The band gaps shown for the following 10 crystals that contain oxygen were obtained by calculation, with PBE as the method and GPAW 26.7.0 as the code. All geometries had been relaxed with rev-vdW-DF2 prior to the calculations reported here. Mean atomic masses are derived from the formulas and are not outputs of the calculations. With PBE, calculated band gaps tend to fall below measured values.

<table>
<tr><th>crystal</th><th>structure</th><th>band gap (eV)</th><th>mean atomic mass (u)</th></tr>
<tr><td>MgSnO2</td><td>Imma</td><td>1.73</td><td>43.75</td></tr>
<tr><td>WMoO6</td><td>Pmn2_1</td><td>1.19</td><td>46.97</td></tr>
<tr><td>CdSn2O3</td><td>Cmme</td><td>0.00</td><td>66.30</td></tr>
<tr><td>GeTe3O</td><td>Cm</td><td>0.00</td><td>94.29</td></tr>
<tr><td>MoO3</td><td>P2_1/c</td><td>1.39</td><td>35.99</td></tr>
<tr><td>ZnSn3O4</td><td>P4mm</td><td>1.15</td><td>60.69</td></tr>
<tr><td>V2PbO6</td><td>C2/m</td><td>2.05</td><td>45.01</td></tr>
<tr><td>In2Ge2O5</td><td>P-3m1</td><td>0.29</td><td>50.54</td></tr>
<tr><td>HfCdGe2O5</td><td>P3m1</td><td>0.00</td><td>57.35</td></tr>
<tr><td>Te3CO</td><td>Cm</td><td>0.00</td><td>82.16</td></tr>
</table>

As a rule, the band gap is smaller where the mean atomic mass is higher, though the trend is not strict. The trend does not hold for V2PbO6 and MoO3. Although V2PbO6 has a higher mean atomic mass (45.01 u versus 35.99 u), its band gap is larger, at 2.05 eV compared with 1.39 eV. The mean band gap is 0.10 eV among the 3 crystals that contain germanium and 1.07 eV among those that do not.